**Crystals with the rock-salt structure: lattice parameter a and elastic constant C12**

Here are lattice parameter a and elastic constant C12 for 8 crystals with the rock-salt structure. The calculations used r2SCAN+D3(BJ) and were carried out in GPAW 26.7.0. The mean atomic mass is derived from the formula, not from the calculations.

| crystal | a (Å) | C12 (GPa) | mean atomic mass (u) |
|---|---|---|---|
| SrTe | 6.6651 | 11 | 108 |
| KH | 5.5654 | 5 | 20 |
| CsCl | 6.9407 | 4 | 84 |
| HgTe | 6.0561 | 39 | 164 |
| NaF | 4.5782 | 21 | 21 |
| AgCl | 5.5029 | 42 | 72 |
| RbCl | 6.5495 | 5 | 60 |
| KCl | 6.2081 | 5 | 37 |

The elastic constant C12 ranges from 4 GPa for CsCl to 42 GPa for AgCl. A higher elastic constant C12 tends to go with a smaller lattice parameter a. SrTe and KH are one exception to this. The elastic constant C12 of SrTe is higher (11 GPa against 5 GPa). Its lattice parameter a is larger (6.6651 Å against 5.5654 Å).